Computed electron affinity, ionisation energy and band gap of selected sheets that contain bismuth

For 11 sheets that contain bismuth, electron affinity, ionisation energy and band gap were computed at the r2SCAN+rVV10 level using VASP 6.6.1 and are summarized in the table. All structures had been relaxed with PBE+D3(BJ) prior to these calculations.

```
crystal                         form  electron affinity (eV)  ionisation energy (eV)  band gap (eV)
Bi2Se2S      turned 180°, Se over Bi                    5.05                    5.86           0.81
Bi2Se3       turned 180°, Se over Se                    4.99                    5.96           0.97
Bi2TeSe2                    2 layers                    4.76                    5.73           0.97
Bi5SbTe8Se                  2 layers                    4.47                    5.08           0.61
Bi2Te2S                 single layer                    4.39                    5.63           1.25
Bi2Te3                      2 layers                    4.37                    5.12           0.76
MnBi2Te2Se2                 2 layers                    4.32                    5.44           1.12
Bi3SbTe6                single layer                    4.26                    5.45           1.19
BiSb3Te5Se              single layer                    4.25                    5.12           0.87
MnBiSbTe4               single layer                    3.96                    4.73           0.77
BiI3                        3 layers                    3.91                    6.64           2.73
```

BiI3 has the largest band gap in the table (2.73 eV), and Bi5SbTe8Se has the smallest band gap (0.61 eV). Crystals with a larger band gap tend to have a higher ionisation energy. Compared with Bi2Se2S, MnBi2Te2Se2 has a larger band gap (1.12 eV against 0.81 eV), while its ionisation energy is lower (5.44 eV against 5.86 eV). For the subset of 8 crystals that contain tellurium, the mean band gap is 0.94 eV. For the remaining crystals it is 1.50 eV.